## Calculated density of states near the Fermi level and work function of films with (100) faces

Set out below are the density of states near the Fermi level and work function of 6 films with (100) faces. Every value was calculated with VASP, using PBE+D3. The crystal structures had previously been relaxed with PBE.

```
crystal         crystal structure                    film  DOS within 0.2 eV of the Fermi level (states/eV per atom)  work function (eV)
CaGa3Si(100)                 I4mm                   9.0 Å                                                       0.28               3.902
Sr2Ca3N10(100)                  –  9 Å, Sr at the surface                                                       0.63               2.181
CaN2(100)                       –  9 Å, Ca at the surface                                                       0.60               2.592
Ga3AsN2(100)                I-4m2                   5.3 Å                                                       0.16               4.168
Ca3Mg2N10(100)                  –  9 Å, Mg at the surface                                                       0.59               2.911
Ba2Ca3N10(100)                  –  9 Å, Ba at the surface                                                       0.62               1.610
```

The density of states near the Fermi level ranges from 0.16 states/eV per atom for Ga3AsN2(100) to 0.63 states/eV per atom for Sr2Ca3N10(100). Taken as a whole, the table shows the density of states near the Fermi level decreasing as the work function increases, albeit not in every case. The tendency does not hold for Sr2Ca3N10(100) and Ba2Ca3N10(100). Although the work function of Sr2Ca3N10(100) is larger (2.181 eV as against 1.610 eV), its density of states near the Fermi level of 0.63 states/eV per atom is higher than the 0.62 states/eV per atom of Ba2Ca3N10(100).